# Crystals of space group P2_1/c that contain oxygen: lattice parameter b, density, band gap and volume per atom

The table covers 8 crystals of space group P2_1/c that contain oxygen. Its columns give the lattice parameter b, density, band gap and volume per atom, computed with LAK in VASP.

```
crystal   b (Å)  density (g/cm³)  band gap (eV)  volume per atom (Å³)
TaIrO4   4.8224            10.26          0.777                  11.8
Pb2O3    5.7488             9.51          1.341                  16.1
TaNbO4   4.9644             7.74          0.000                  12.1
TaVO4    4.7141             7.20          0.446                  11.4
ZrHfO4   4.8732             7.17          4.240                  12.9
Sn2O3    5.4442             6.58          1.657                  14.4
Ge2O3    4.9595             5.64          2.333                  11.4
ZrTiO4   4.7877             4.74          2.572                  11.9
```

The largest lattice parameter b belongs to Pb2O3, with 5.7488 Å. The smallest lattice parameter b belongs to TaVO4, with 4.7141 Å. Here lattice parameter b and volume per atom mostly rise together. A larger lattice parameter b usually comes with a larger volume per atom. Compare Ge2O3 and ZrTiO4. Ge2O3 has the larger lattice parameter b, 4.9595 Å against 4.7877 Å. But its volume per atom, 11.4 Å³, is smaller than the 11.9 Å³ of ZrTiO4. The series Ge2O3 4.9595 Å, Sn2O3 5.4442 Å, Pb2O3 5.7488 Å changes one element at a time, down a single group. The lattice parameter b grows steadily along it. The mean lattice parameter b is 4.8336 Å for the 3 crystals that contain tantalum, and 5.1627 Å for the rest.